### Calculated minimum direct gaps of crystals of three elements

We calculate the minimum direct gaps of 10 crystals of three elements with PBE, using GPAW, and collect the values in the table below. The crystal structures come from a prior relaxation with PBEsol. Unlike the other columns, the mean atomic mass requires no calculation beyond the formula.

\begin{tabular}{lrrr}
\hline
crystal & structure & mean atomic mass (u) & minimum direct gap (eV) \\
\hline
CaP2C & R-3m & 29 & 0.74 \\
ZnCd2S3 & Imm2 & 64 & 1.34 \\
Al2GaAs3 & Imm2 & 58 & 1.46 \\
BC2N & P222\_1 & 12 & 2.15 \\
Li8SnO6 & P6\_3cm & 18 & 2.43 \\
HfTiO4 & I-4m2 & 48 & 2.56 \\
NaTlF2 & R-3m & 66 & 2.84 \\
Na2PS3 & C2/m & 29 & 3.02 \\
Li8GeO6 & P6\_3cm & 15 & 3.71 \\
AlTlF4 & I4/mcm & 51 & 4.16 \\
\hline
\end{tabular}

The minimum direct gap ranges from 0.74 eV for CaP2C to 4.16 eV for AlTlF4. Sorting by mean atomic mass leaves the minimum direct gap without a recognizable pattern.